The table covers 10 crystals that contain lutetium. Its columns give the density and band gap, as calculated with AM05 in SIESTA 5.4.2. Some of these crystals exist only on paper. Calculations of this kind do not show which of them can be made.

| crystal | structure | density (g/cm³) | band gap (eV) |
|---|---|---|---|
| LuF3 | ReO3 type | 4.92 | 6.75 |
| LaLuNb2O8 | I-4 | 6.77 | 3.77 |
| NaLiLu2O4 | I-4m2 | 7.49 | 3.99 |
| LuTlSe2 | R-3m | 8.11 | 1.00 |
| LuYZn17 | R3m | 8.26 | 0.00 |
| LuAlO3 | R3c | 8.28 | 5.15 |
| NaLu2AgO4 | I-4m2 | 8.52 | 0.40 |
| LuGaO3 | R3c | 8.59 | 3.27 |
| LaLuN2 | P4/mmm | 8.91 | 0.00 |
| Lu2CoRu5B4 | Cmmm | 10.75 | 0.00 |

Most crystals with a larger band gap show a lower density. LuGaO3 and LuYZn17 are an exception. LuGaO3 has the larger band gap (3.27 eV against 0.00 eV). Yet its density is higher, at 8.59 g/cm³ against 8.26 g/cm³. The density ranges from 4.92 g/cm³ for LuF3 to 10.75 g/cm³ for Lu2CoRu5B4.